### Mean nearest-neighbour distance, net spin moment per atom and band gap, computed for crystals of space group I-4

Listed are 6 crystals of space group I-4. For each, mean nearest-neighbour distance, net spin moment per atom and band gap were calculated with PBE, using VASP 6.6.1.

```
crystal,mean nearest-neighbour distance (Å),net moment per atom (μB),band gap (eV)
VCrS4,2.196,0.50,0.000
TaOsBi2O8,1.974,0.08,0.000
TaOsSb2O8,1.969,0.06,0.000
CaMgNi4O8,1.909,0.29,0.245
LiFeAsO4,1.815,0.57,0.000
LiMnPO4,1.697,0.71,2.618
```

A larger band gap mostly goes with a smaller mean nearest-neighbour distance. CaMgNi4O8 and LiFeAsO4 do not follow this tendency. The band gap of CaMgNi4O8 is larger (0.245 eV vs. 0.000 eV), yet its mean nearest-neighbour distance is larger than that of LiFeAsO4 (1.909 Å vs. 1.815 Å). Among the crystals listed, mean nearest-neighbour distance is largest for VCrS4 and smallest for LiMnPO4, with 2.196 Å and 1.697 Å respectively. Not all of these crystals are necessarily makeable. The calculations do not address this, and some crystals exist only on paper.